## Table of mean nearest-neighbour distance, surface energy, electron affinity and minimum direct gap for films with (11-20) faces

The values in the following table are mean nearest-neighbour distance, surface energy, electron affinity and minimum direct gap for 8 films with (11-20) faces, all computed with r2SCAN in the unnamed code.

```
crystal          crystal structure   film  mean nearest-neighbour distance (Å)  surface energy (J/m²)  electron affinity (eV)  minimum direct gap (eV)
BaAgBi(11-20)             P6_3/mmc  9.8 Å                               3.0192                    0.6                     3.0                     0.60
LuGaO3(11-20)                  R3c  5.4 Å                               1.9449                    1.3                     3.4                     3.23
SrTa2O6(11-20)               P-31m  5.3 Å                               1.9418                    0.8                     2.0                     4.94
CdCN2(11-20)                  R-3m  5.3 Å                               1.4708                    0.6                     2.6                     2.52
Zn3Hg2S5(11-20)                R3m  5.9 Å                               2.3318                    0.4                     4.1                     2.14
CuScO2(11-20)             P6_3/mmc  8.0 Å                               1.8747                    1.2                     1.7                     2.46
Li5NCl2(11-20)                R-3m  7.2 Å                               2.0910                    0.5                     1.5                     2.03
GaInF6(11-20)                  R-3  5.2 Å                               1.8565                    0.8                     5.6                     4.67
```

Of all entries, SrTa2O6(11-20) shows the largest minimum direct gap (4.94 eV) and BaAgBi(11-20) the smallest (0.60 eV). Crystals with a larger minimum direct gap tend to have a smaller mean nearest-neighbour distance, though not in every case. For SrTa2O6(11-20) and CdCN2(11-20) the order is different: SrTa2O6(11-20) has the larger minimum direct gap (4.94 eV versus 2.52 eV), while its mean nearest-neighbour distance (1.9418 Å) is larger than that of CdCN2(11-20) (1.4708 Å).